We calculate the densities of 11 crystals that contain magnesium with vdW-DF, running SIESTA, and collect the results in this table. The mean atomic mass does not come from the calculations. It follows directly from the formula.

\begin{tabular}{lrr}
\hline
crystal & mean atomic mass (u) & density (g/cm³) \\
\hline
LiMg (P4/mmm) & 16 & 1.3 \\
MgH2 (rutile) & 9 & 1.4 \\
MgH2 (Pbcn) & 9 & 1.4 \\
MgH2 (fluorite) & 9 & 1.6 \\
CaMg3 (Fm-3m) & 28 & 1.8 \\
Mg2Si (antifluorite) & 26 & 1.9 \\
SrMg3 (Fm-3m) & 40 & 2.3 \\
MgO (rock salt) & 20 & 3.4 \\
MgAl2O4 (Imma) & 20 & 3.4 \\
MgZrSeC (P3m1) & 52 & 3.7 \\
MgZn2 (cubic Laves) & 52 & 5.1 \\
\hline
\end{tabular}

The density ranges from 1.3 g/cm³ for LiMg to 5.1 g/cm³ for MgZn2. The data show a tendency for the mean atomic mass to follow the density, so crystals with a higher density mostly show a higher mean atomic mass. Compare MgO with CaMg3: MgO has a higher density (3.4 g/cm³ against 1.8 g/cm³), and still its mean atomic mass is lower (20 u against 28 u). The atoms of CaMg3 occupy 26.430 Å³ each, compared with 9.982 Å³ for MgO. This larger volume per atom outweighs the heavier atoms and makes CaMg3 the less dense of the two. The 3 crystals that contain hydrogen have a mean density of 1.5 g/cm³. The others average 2.9 g/cm³.